**Minimum direct gap, ionisation energy and electron affinity across films that contain gallium**

Below are 12 films that contain gallium with their minimum direct gap, ionisation energy and electron affinity, calculated with PBE+D3 using CP2K. The crystal structures were relaxed beforehand with PBE.

```
crystal	crystal structure	film	minimum direct gap (eV)	ionisation energy (eV)	electron affinity (eV)
GaInBiI(10-10)	P6_3mc	13.2 Å	0.4	4.85	4.542
GaP(11-20)	wurtzite	5.8 Å	1.5	5.67	4.504
Ga2O3(10-11)	R-3c	4.2 Å	2.3	7.03	4.817
AlGaInN3(11-20)	P3m1	4.9 Å	0.8	5.11	4.359
GaInAs2(11-20)	R3m	4.2 Å	1.7	5.22	3.689
GaInAsN(11-20)	R3m	3.7 Å	1.5	5.10	3.844
Ga2In3P5(100)	I-4m2	6.1 Å	0.9	5.24	4.712
Ga4SbAsP2(11-20)	R3m	8.1 Å	1.3	4.90	3.842
Al2Ga2InSb5(100)	Imm2	8.9 Å	0.8	4.63	3.847
GaAs(10-10)	wurtzite	14.1 Å	0.7	4.89	4.236
Al2GaSb3(11-20)	P3m1	8.8 Å	1.2	4.75	3.990
Ga5SbAs2P2(11-20)	R3m	4.1 Å	1.7	5.33	3.778
```

There is a clear tendency here. Where the minimum direct gap is larger, the ionisation energy is usually higher too. GaInAsN(11-20) and Ga2In3P5(100) run the other way. The minimum direct gap of GaInAsN(11-20), at 1.5 eV, is larger than the 0.9 eV of Ga2In3P5(100), yet the ionisation energy of GaInAsN(11-20) is lower, at 5.10 eV against 5.24 eV. Of all entries, Ga2O3(10-11) has the largest minimum direct gap (2.3 eV) and GaInBiI(10-10) the smallest minimum direct gap (0.4 eV).